The table lists minimum optical phonon frequency, volume per atom, formation energy and maximum zone-centre phonon frequency without LO shift for 14 crystals of three elements, all calculated with MACE-MPA-0 in MACE.

```
crystal	structure	min. optical phonon at Γ (cm⁻¹)	volume per atom (Å³)	formation energy (eV/atom)	max. phonon at Γ, no LO shift (cm⁻¹)
ZnFe2Se4	spinel	76.8	19.1	-0.339	245.0
NbCuS3	C2/m	-35.8	20.5	-0.511	410.9
FeCo2Pt2	I4/mmm	65.4	13.2	-0.045	213.2
Zr3Hf4Sn	Pmm2	44.3	22.6	-0.103	126.7
Co2PtRh	P2/m	-104.3	13.7	0.150	230.7
TaAlO4	Pbcn	82.3	10.3	-3.097	812.9
Fe3Co2Ni	Cmmm	90.9	11.7	-0.014	249.5
VGaP	P-62m	88.1	14.2	-0.278	401.9
ZrTiCu2	P4/mmm	95.0	16.1	-0.094	201.5
TiAl2Ru3	P-3m1	159.6	14.0	-0.751	313.6
TiNbO4	Pc	96.9	10.3	-2.820	539.6
TaMo5N6	C2/m	100.2	10.2	-0.485	614.3
NiIr2Si6	Immm	75.9	14.9	-0.466	354.2
Fe2HgS4	spinel	57.6	17.7	-0.263	367.9
```

As a rule, though with exceptions, the maximum zone-centre phonon frequency without LO shift is lower in crystals whose formation energy is higher. An exception is Co2PtRh against Zr3Hf4Sn. Its formation energy is higher (0.150 eV/atom against -0.103 eV/atom), yet its maximum zone-centre phonon frequency without LO shift is higher (230.7 cm⁻¹ against 126.7 cm⁻¹). Range of formation energy: from -3.097 eV/atom for TaAlO4 up to 0.150 eV/atom for Co2PtRh. In this table, a minus sign on a phonon frequency means that the frequency is imaginary, and with such a mode the structure cannot be stable in its present form.